**Computed values of mean nearest-neighbour distance and formation energy for crystals of three elements**

The table below lists the mean nearest-neighbour distance and formation energy of 9 crystals of three elements, all of which I calculated with SevenNet-l3i5 in SevenNet.

| crystal | mean nearest-neighbour distance (Å) | formation energy (eV/atom) |
|---|---|---|
| Zr3GeO8 (P4/mmm) | 2.19 | -2.676 |
| ZrSi3O8 (Cm) | 1.75 | -2.547 |
| HfCdO3 (C2/m) | 2.08 | -2.468 |
| HfSO5 (Pnma) | 1.60 | -2.279 |
| Hf2CN (Pm) | 2.27 | -1.461 |
| FeNi3B2 (Fmm2) | 2.12 | -0.302 |
| Co2NiSe4 (C2/m) | 2.39 | -0.299 |
| Ga4BiP3 (P-4m2) | 2.45 | -0.260 |
| AlInAs2 (P-3m1) | 2.72 | -0.152 |

When I compared the formation energy with the mean nearest-neighbour distance, a higher formation energy was most of the time linked to a larger mean nearest-neighbour distance. For HfSO5 and Zr3GeO8, the relation is reversed. The formation energy of HfSO5 is higher (-2.279 eV/atom against -2.676 eV/atom), but its mean nearest-neighbour distance is smaller (1.60 Å against 2.19 Å). At the top of the range for formation energy is AlInAs2 with -0.152 eV/atom, and at the bottom is Zr3GeO8 with -2.676 eV/atom.